Calculated gap between filled and empty levels, defect formation energy and outward shift of the neighbours for point defects in crystals that contain oxygen

We calculated the gap between filled and empty levels, defect formation energy and outward shift of the neighbours of 16 point defects in crystals that contain oxygen with r2SCAN in VASP 6.6.1, and the table collects the results.

```
crystal	crystal structure	defect	gap between filled and empty levels (eV)	defect formation energy (eV)	mean outward shift of neighbours (Å)
NaHO	P2_1/m	O vacancy, cell of 23 atoms	4.05	3.80	-0.83
Mg2SiGeO6	Cm	Mg vacancy (4-fold site), cell of 29 atoms	1.15	6.40	-0.20
Rh2O3	R-3c	O vacancy, cell of 39 atoms	0.46	1.73	-0.08
MgZnO2	R3m	Mg-on-Zn antisite, cell of 28 atoms	2.46	-2.46	-0.02
HfO2	Pca2_1	O vacancy (4-fold site), cell of 23 atoms	1.70	0.90	-0.01
HfTiAl4O10	Amm2	O vacancy (next to 3 Al and 1 Ti), cell of 47 atoms	0.87	6.93	-0.01
MgO	wurtzite	O vacancy, cell of 35 atoms	2.62	6.84	0.00
ZnCdO2	P3m1	Cd vacancy, cell of 35 atoms	0.00	5.20	0.01
AlAgO2	R-3m	Ag vacancy, cell of 27 atoms	0.00	1.47	0.04
ThSeO	P4/nmm	O vacancy, cell of 23 atoms	0.70	6.51	0.05
Mg2BiSb3O12	Cmm2	Mg vacancy (site 1 of 2), cell of 35 atoms	0.00	10.77	0.05
TiO2	P2_1/c	Ti vacancy, cell of 23 atoms	0.37	15.37	0.14
LaCuSeO	P4/nmm	La vacancy, cell of 31 atoms	0.00	9.21	0.24
Sc2CdO4	spinel	Sc vacancy, cell of 27 atoms	0.00	14.18	0.25
RbNbO3	Amm2	O vacancy (next to 1 Nb), cell of 29 atoms	0.00	5.43	0.48
Ta3NbO10	Pm	O vacancy (site 8 of 10), cell of 27 atoms	0.80	6.28	0.76
```

A larger outward shift of the neighbours tends to go with a smaller gap between filled and empty levels in this table. For the O vacancy in Ta3NbO10 and the Cd vacancy in ZnCdO2, the outward shift of the neighbours is 0.76 Å and 0.01 Å, and the gap between filled and empty levels is 0.80 eV and 0.00 eV. Here the crystal with the larger outward shift of the neighbours has the larger gap between filled and empty levels, against the tendency. The O vacancy in Ta3NbO10 has the largest outward shift of the neighbours in the table, 0.76 Å, and the O vacancy in NaHO the smallest, −0.83 Å. Defect energies are given for neutral defects, with atoms exchanged with the pure elements.